We used UPET with PET-MAD-S 1.6 to calculate the formation energy and minimum optical phonon frequency of 10 crystals of three elements, and the table summarizes what came out. Unlike the other columns, the mean atomic mass comes straight from the chemical formula and was not calculated.

<table>
<tr><th>crystal</th><th>structure</th><th>formation energy (eV/atom)</th><th>min. optical phonon at Γ (cm⁻¹)</th><th>mean atomic mass (u)</th></tr>
<tr><td>CdPb4Se5</td><td>I-4m2</td><td>-0.49</td><td>-44.1</td><td>134</td></tr>
<tr><td>NbPtRu2</td><td>Heusler</td><td>-0.17</td><td>128.8</td><td>123</td></tr>
<tr><td>Ag4SbAs</td><td>P4mm</td><td>0.15</td><td>37.4</td><td>105</td></tr>
<tr><td>HfSiGe2</td><td>P3m1</td><td>0.27</td><td>-29.7</td><td>88</td></tr>
<tr><td>TiTa5C6</td><td>C2/m</td><td>-0.81</td><td>85.8</td><td>85</td></tr>
<tr><td>YAl3Sb4</td><td>Pmm2</td><td>-0.19</td><td>-137.1</td><td>82</td></tr>
<tr><td>TaVSi2</td><td>Cmmm</td><td>-0.21</td><td>-75.1</td><td>72</td></tr>
<tr><td>ZnRuP2</td><td>R3m</td><td>-0.15</td><td>67.5</td><td>57</td></tr>
<tr><td>Hf3Si3N8</td><td>Pm</td><td>-1.37</td><td>59.6</td><td>52</td></tr>
<tr><td>Si5GeC4</td><td>R3m</td><td>-0.04</td><td>47.1</td><td>26</td></tr>
</table>

Of all the crystals listed, NbPtRu2 has the highest minimum optical phonon frequency (128.8 cm⁻¹) and YAl3Sb4 the lowest (-137.1 cm⁻¹). No consistent trend links the formation energy to the minimum optical phonon frequency in these data.

The table lists phonon frequencies, where a negative value marks an imaginary mode. Such a mode shows that the structure as given is not stable.